### Calculated minimum direct gaps of crystals of space group I-42m

We calculated the minimum direct gaps of 10 crystals of space group I-42m with rSCAN, using VASP, and collected the results in this table. All geometries were relaxed with r2SCAN first, and the values here were calculated on those. The mean atomic mass is taken from the formula rather than from the calculations.

```
crystal     mean atomic mass (u)  minimum direct gap (eV)
Zn2GaCuTe4                  96.8                    1.106
InCd2AgSe4                  95.4                    0.622
GaCd2AgSe4                  89.8                    0.837
AlCd2AgSe4                  84.4                    1.256
Hf2InAgO6                   67.6                    1.669
HfZnCu2S4                   62.4                    1.480
AlGaIn2S4                   56.8                    0.346
InAgSn2O6                   55.6                    0.665
Cu2ZnSnS4                   54.9                    0.345
InAgSi2O6                   37.5                    1.742
```

The minimum direct gap doesn't follow the mean atomic mass in any obvious pattern across this table. At 1.742 eV, the minimum direct gap of InAgSi2O6 is the largest minimum direct gap here. The smallest minimum direct gap is that of Cu2ZnSnS4, at 0.345 eV.